### Films that contain titanium: electron affinity, ionisation energy and band gap

The table lists the electron affinity, ionisation energy and band gap of 10 films that contain titanium. All values were calculated with HSE06 in VASP 6.6.1. The geometries used here come from an earlier relaxation with PBEsol.

```
crystal          crystal structure                    film  electron affinity (eV)  ionisation energy (eV)  band gap (eV)
TiRhAs(110)                      –  8 Å, As at the surface                    3.77                     4.4          0.611
TiSiC2(11-20)                  R3m                   4.8 Å                    3.71                     4.6          0.848
KTi2AlO6(110)                 Amm2                   6.4 Å                    3.06                     4.6          1.532
TiSiO4(110)                   Imm2                   4.9 Å                    5.32                     7.0          1.706
TiSi3C4(11-20)                P3m1                   6.3 Å                    3.60                     5.5          1.879
TiSiN2O(010)                    Cc                  11.6 Å                    2.96                     6.0          3.063
Hf2Ti2SeO7(100)                  –  8 Å, Se at the surface                    3.87                     7.8          3.949
KLaTiO4(100)                P4/nmm                   7.6 Å                    1.15                     5.5          4.383
ZrTiO4(010)                     Pc                  14.9 Å                    3.50                     8.2          4.698
HfTiO4(100)                   C2/m                  12.1 Å                    3.74                     8.4          4.703
```

- In this table, ionisation energy and band gap mostly rise together. A few crystals may depart from this.
- Compare TiSiO4(110) with KLaTiO4(100). The ionisation energy is 7.0 eV for TiSiO4(110) and 5.5 eV for KLaTiO4(100). The band gap, however, is 1.706 eV for TiSiO4(110) and 4.383 eV for KLaTiO4(100), so that of TiSiO4(110) is smaller.
- The band gap of HfTiO4(100) is the largest in this set, at 4.703 eV. At the other end, TiRhAs(110) has a band gap of 0.611 eV.